# Calculated density of states near the Fermi level, defect formation energy and maximum shift of a host atom for point defects in crystals that contain osmium

Listed here are 7 point defects in crystals that contain osmium with their density of states near the Fermi level, defect formation energy and maximum shift of a host atom, as calculated with PBE in VASP 6.6.1.

\begin{tabular}{lrrrrr}
\hline
crystal & crystal structure & defect & DOS within 0.4 eV of the Fermi level (states/eV per atom) & defect formation energy (eV) & max. shift of a host atom (Å) \\
\hline
PtOsO4 & Cmmm & Pt vacancy, cell of 23 atoms & 0.469 & 0.702 & 0.172 \\
CsOs2O6 & Fd-3m & Cs vacancy, cell of 35 atoms & 0.655 & 3.476 & 0.158 \\
OsB2 & Pmmn & Os vacancy, cell of 23 atoms & 0.244 & 2.493 & 0.127 \\
MgHfOs2C4 & P4mm & Hf-on-Mg antisite, cell of 32 atoms & 0.396 & -2.999 & 0.073 \\
HfOs & R-3m & Hf-on-Os antisite, +2\% biaxial strain in the (111) plane, cell of 32 atoms & 0.369 & 1.038 & 0.071 \\
Li2PtOsO6 & R-3 & Li vacancy, cell of 39 atoms & 0.409 & 3.388 & 0.063 \\
Nb3Os & Pm-3n & Os-on-Nb antisite, cell of 32 atoms & 0.695 & 1.369 & 0.038 \\
\hline
\end{tabular}

Of the crystals listed, the Cs vacancy in CsOs2O6 has the highest defect formation energy, 3.476 eV, and the Hf-on-Mg antisite in MgHfOs2C4 the lowest, -2.999 eV. Knowing the defect formation energy of a crystal in this table tells little about its density of states near the Fermi level. A mean defect formation energy of 2.522 eV for the 3 crystals that contain oxygen stands against a mean of 0.475 eV for all others.